### Calculated density of states near the Fermi level and work function of films that contain gold

The 10 films that contain gold in the table below were treated with PBEsol in GPAW 26.7.0, and their calculated density of states near the Fermi level and work function are listed. Prior to these calculations, all structures were relaxed with PBE.

| crystal | crystal structure | film | DOS within 0.2 eV of the Fermi level (states/eV per atom) | work function (eV) |
|---|---|---|---|---|
| Ni2Au3(111) | – | 12 Å, Ni at the surface | 1.5 | 4.87 |
| FeAu4(311) | – | 12 Å, Fe at the surface | 0.8 | 4.44 |
| AuBi2(111) | fluorite | 12.3 Å | 0.6 | 4.11 |
| Cu3AuSn4(10-10) | P-3m1 | 3.7 Å | 0.5 | 4.36 |
| Mg7Au3Hg2(0001) | – | 13 Å, Hg at the surface | 0.4 | 4.26 |
| In2Au(100) | P4/nmm | 7.1 Å | 0.4 | 3.96 |
| ScAuGe(100) | P4/nmm | 9.5 Å | 0.4 | 3.79 |
| ZnAuGe2(010) | Pmn2_1 | 13.0 Å | 0.3 | 4.37 |
| AgAu(101) | P4/mmm | 14.4 Å | 0.3 | 4.93 |
| AgAu5(100) | – | 14 Å, Au at the surface | 0.3 | 4.98 |

Values of the work function range from 3.79 eV for ScAuGe(100) to 4.98 eV for AgAu5(100). The data show no consistent trend linking the work function to the density of states near the Fermi level.